The change in volume per atom and distance to the site's neighbours listed here for 8 point defects in crystals that contain silver are calculated values. We obtained them with PET-MAD-S 1.6 in UPET.

| crystal | crystal structure | defect | change in volume (%) | mean distance to neighbours (Å) |
|---|---|---|---|---|
| AgCl | R-3m | 25% S, −3% biaxial strain in the (111) plane | -4.27 | 2.73 |
| Na3In2Ag | Fd-3m | Al-doped, cell of 24 atoms | -1.29 | 3.11 |
| CuAgS | Cmcm | Cd-doped, cell of 24 atoms | 0.04 | 2.53 |
| Ag | fcc | Mg-doped, cell of 27 atoms | 0.08 | 2.91 |
| MgAg | CsCl type | In-doped, cell of 32 atoms | 0.61 | 2.91 |
| AlAgS2 | P3m1 | Cd-doped, cell of 36 atoms | 0.63 | 2.58 |
| Ag3Sb | Pmm2 | 8.33% Cd | 1.51 | 3.06 |
| NaLiAg2Cl4 | Pmm2 | Ca-doped, cell of 32 atoms | 2.31 | 2.75 |

Of the crystals listed, Ca-doped NaLiAg2Cl4 has the largest change in volume per atom (2.31 %) and AgCl with 25% S the smallest (-4.27 %). Knowing the change in volume per atom of a crystal in this table tells you little about its distance to the site's neighbours.